# Band gaps computed for a set of crystals of space group I4_1/amd

The band gaps given here for 7 crystals of space group I4_1/amd are results of RPBE calculations run in VASP. The structures were not relaxed with the method used here but with PBEsol. The mean atomic mass is given by the composition and needs no calculation.

```
crystal  band gap (eV)  mean atomic mass (u)
Sn2P             0.000                    89
Ge               0.000                    73
CaCrSe4          0.000                    68
ZrO2             4.030                    41
CaCrS4           0.153                    37
CaCrO4           2.319                    26
ScAlN2           0.987                    25
```

In the series CaCrO4 2.319 eV, CaCrS4 0.153 eV, CaCrSe4 0.000 eV, the band gap falls at each step down the group. A larger band gap mostly goes with a lower mean atomic mass in this table. The tendency does not hold for ZrO2 and ScAlN2. Although ZrO2 has a larger band gap, 4.030 eV against 0.987 eV, its mean atomic mass of 41 u is higher than the 25 u of ScAlN2.